### Volumes per atom of crystals that contain tungsten

With VASP 6.6.1, the volumes per atom were computed at the PBE+D3(BJ) level for 18 crystals that contain tungsten, which are collected in the following table. The column for the mean atomic mass is derived from the chemical formula of each crystal.

| crystal | volume per atom (Å³) | mean atomic mass (u) |
|---|---|---|
| WTeS (P3m1) | 20.542 | 114 |
| WMoSe4 (Pmn2_1) | 20.266 | 99 |
| W2SeS3 (P-3m1) | 18.004 | 90 |
| NbWMo2S8 (P3m1) | 17.596 | 60 |
| W2Se3O3 (Cmm2) | 25.365 | 82 |
| TiW3Se5S3 (P3m1) | 19.133 | 91 |
| NbW3Se6S2 (Pm) | 19.477 | 99 |
| TiW2MoSe8 (Pmm2) | 20.037 | 95 |
| TaWP2Cl2 (P-6m2) | 17.355 | 83 |
| W4Te3Se5 (Cm) | 21.493 | 126 |
| WTeSe (P3m1) | 22.361 | 130 |
| TaW2MoS8 (P-6m2) | 17.695 | 75 |
| TiReWMoS8 (Pmm2) | 17.312 | 64 |
| WMo3Te8 (Pm) | 24.346 | 124 |
| W4Te3Se5 (P3m1) | 21.429 | 126 |
| WBiBr (P-6m2) | 22.673 | 158 |
| WMoTeSeS2 (P3m1) | 19.395 | 92 |
| ReWSe4 (P-1) | 20.510 | 114 |

Crystals with a higher mean atomic mass tend to have a larger volume per atom as well. One deviation is found for ReWSe4 and W2Se3O3. The mean atomic mass is 114 u for ReWSe4 and 82 u for W2Se3O3, while the volume per atom is 20.510 Å³ and 25.365 Å³, so the volume per atom of ReWSe4 is smaller despite its higher mean atomic mass. Among the listed crystals, the volume per atom of W2Se3O3 is largest and that of TiReWMoS8 is smallest, with 25.365 Å³ and 17.312 Å³ respectively. When the table is divided into the 8 crystals that contain sulfur and the rest, mean values of the volume per atom of 18.644 Å³ and 21.584 Å³ are found.